Computed outward shift of the neighbours, defect formation energy and maximum shift of a host atom for a set of silicon vacancies

Listed below are 10 silicon vacancies with their outward shift of the neighbours, defect formation energy and maximum shift of a host atom. All values were computed with MACE-MPA-0 using MACE.

\begin{tabular}{lrrrrr}
\hline
crystal & crystal structure & defect & mean outward shift of neighbours (Å) & defect formation energy (eV) & max. shift of a host atom (Å) \\
\hline
Si7Ge3 & C2 & Si vacancy (site 3 of 4), cell of 39 atoms & -0.27 & 2.36 & 0.334 \\
Si4GePb & P3m1 & Si vacancy (site 1 of 4), cell of 23 atoms & -0.27 & 1.91 & 0.308 \\
Si3Ge & P3m1 & Si vacancy (site 6 of 12), cell of 47 atoms & -0.23 & 2.69 & 0.466 \\
Si11Ge & P3m1 & Si vacancy (site 10 of 11), cell of 35 atoms & -0.23 & 2.81 & 0.351 \\
Nb10Si6C & P-31m & Si vacancy, cell of 33 atoms & -0.01 & 3.18 & 0.108 \\
HfTi2WSi8 & Pm & Si vacancy (site 3 of 8), cell of 23 atoms & 0.00 & 1.17 & 0.168 \\
CeCo2Si2 & I4/mmm & Si vacancy, cell of 24 atoms & 0.03 & 3.27 & 0.094 \\
NiSi2 & fluorite & Si vacancy, cell of 23 atoms & 0.05 & 0.70 & 0.062 \\
HfNiSi & I-4m2 & Si vacancy, −0.75\% biaxial strain in the (001) plane, cell of 23 atoms & 0.08 & 3.91 & 0.077 \\
SrAuSi3 & I4mm & Si vacancy (5-fold site), cell of 24 atoms & 0.22 & 1.24 & 0.255 \\
\hline
\end{tabular}

The 4 crystals that contain germanium have a mean outward shift of the neighbours of -0.25 Å, against 0.06 Å for the others. Crystals with a larger outward shift of the neighbours tend to have a smaller maximum shift of a host atom. The Si vacancy in SrAuSi3 and the Si vacancy in CeCo2Si2 depart from this. The Si vacancy in SrAuSi3 has the larger outward shift of the neighbours (0.22 Å against 0.03 Å), yet its maximum shift of a host atom is larger (0.255 Å against 0.094 Å).

Only neutral defects are considered. The pure elements serve as the reservoir for exchanged atoms.